The table lists the effective electron mass and band gap of 9 crystals that contain oxygen, calculated with PBEsol+D3 in SIESTA. Before these calculations, each structure was relaxed with PBEsol. No calculation lies behind the mean atomic mass. The formula fixes it.

```
crystal           structure  mean atomic mass (u)  electron mass (mₑ)  band gap (eV)
CaBeO4               P2_1/c                    19                1.38            2.2
Sn2CO6                 C222                    38                0.40            1.6
La2AlGaO6            P4/mmm                    47                0.53            3.4
Si2CO6                 C222                    18                0.62            5.9
LaGaO3     cubic perovskite                    51                0.56            3.3
LaAlO3     cubic perovskite                    43                0.51            3.4
SiGeSn2O8               I-4                    39                0.20            1.4
BaCaO4               P2_1/c                    40                0.80            2.7
LiH2ClO                Cmcm                    12                0.45            5.6
```

Sorting by band gap gives no recognisable order in effective electron mass. The largest effective electron mass in the table belongs to CaBeO4 (1.38 mₑ), the smallest to SiGeSn2O8 (0.20 mₑ). Measured band gaps are usually larger than those calculated with PBEsol+D3. Whether each of these crystals can be made is not shown by such calculations. Some of them exist only on paper.